### Computed mean nearest-neighbour distance, Fermi velocity, lattice parameter c and density for crystals of space group R3m that contain nitrogen

Calculations with r2SCAN in the unnamed code provided the mean nearest-neighbour distance, Fermi velocity, lattice parameter c and density of the 12 crystals of space group R3m that contain nitrogen listed here.

| crystal | mean nearest-neighbour distance (Å) | mean Fermi velocity (×10⁵ m/s) | c (Å) | density (g/cm³) |
|---|---|---|---|---|
| Ti2SiN | 2.221 | 5.82 | 19.391 | 4.68 |
| Hf2CN | 2.133 | 5.54 | 17.065 | 10.49 |
| HfTiN2 | 2.025 | 4.96 | 16.396 | 7.94 |
| ZrTiSiN | 2.288 | 4.81 | 20.006 | 5.34 |
| VWCN | 2.061 | 4.69 | 14.801 | 11.09 |
| Ti2CN | 1.997 | 4.28 | 16.015 | 4.05 |
| TiNbN2 | 1.991 | 4.23 | 16.406 | 5.54 |
| ZrNbSiN | 2.335 | 3.73 | 18.532 | 6.36 |
| VWN | 2.067 | 3.24 | 14.683 | 12.24 |
| ZrVSiN | 2.228 | 3.18 | 18.854 | 5.68 |
| ZrMoSiN | 2.289 | 3.15 | 18.873 | 6.67 |
| TiMoN2 | 1.956 | 2.61 | 16.941 | 5.94 |

In this set, TiMoN2 has the lowest Fermi velocity, 2.61 ×10⁵ m/s, and Ti2SiN the highest, 5.82 ×10⁵ m/s. A plot of the Fermi velocity against the density would show no clear trend for this set.